**Point defects in crystals that contain oxygen: maximum shift of a host atom, maximum atomic spin moment, gap between filled and empty levels and defect formation energy**

We calculated the maximum shift of a host atom, maximum atomic spin moment, gap between filled and empty levels and defect formation energy of 6 point defects in crystals that contain oxygen with PBEsol, using VASP. The results are listed below.

```json
[
  {"crystal": "KBe2BO3F2", "crystal structure": "R32", "defect": "F vacancy, cell of 35 atoms", "max. shift of a host atom (Å)": 0.07, "max. spin moment of an atom (μB)": 0.153, "gap between filled and empty levels (eV)": 0.630, "defect formation energy (eV)": 6.70},
  {"crystal": "Mg2ZnO3", "crystal structure": "Immm", "defect": "Zn vacancy, +1.5% biaxial strain in the (001) plane, cell of 29 atoms", "max. shift of a host atom (Å)": 0.18, "max. spin moment of an atom (μB)": 0.155, "gap between filled and empty levels (eV)": 0.000, "defect formation energy (eV)": 4.88},
  {"crystal": "MgCdSn2O6", "crystal structure": "R3", "defect": "Cd-on-Sn antisite (site 2 of 2), cell of 40 atoms", "max. shift of a host atom (Å)": 0.13, "max. spin moment of an atom (μB)": 0.220, "gap between filled and empty levels (eV)": 0.237, "defect formation energy (eV)": 5.25},
  {"crystal": "BaSb2O6", "crystal structure": "P-31m", "defect": "Sb interstitial, cell of 28 atoms", "max. shift of a host atom (Å)": 0.93, "max. spin moment of an atom (μB)": 0.223, "gap between filled and empty levels (eV)": 0.000, "defect formation energy (eV)": 4.39},
  {"crystal": "GaInO3", "crystal structure": "R32", "defect": "Ga vacancy, cell of 39 atoms", "max. shift of a host atom (Å)": 0.23, "max. spin moment of an atom (μB)": 0.279, "gap between filled and empty levels (eV)": 0.000, "defect formation energy (eV)": 9.40},
  {"crystal": "AlGaO3", "crystal structure": "Cm", "defect": "Ga vacancy (4-fold site), cell of 29 atoms", "max. shift of a host atom (Å)": 0.14, "max. spin moment of an atom (μB)": 0.608, "gap between filled and empty levels (eV)": 0.043, "defect formation energy (eV)": 9.40}
]
```

The gap between filled and empty levels and the maximum shift of a host atom tend to move in opposite directions: a larger gap between filled and empty levels usually comes with a smaller maximum shift of a host atom. All defects here are neutral, and their energies are for atoms exchanged with the pure elements.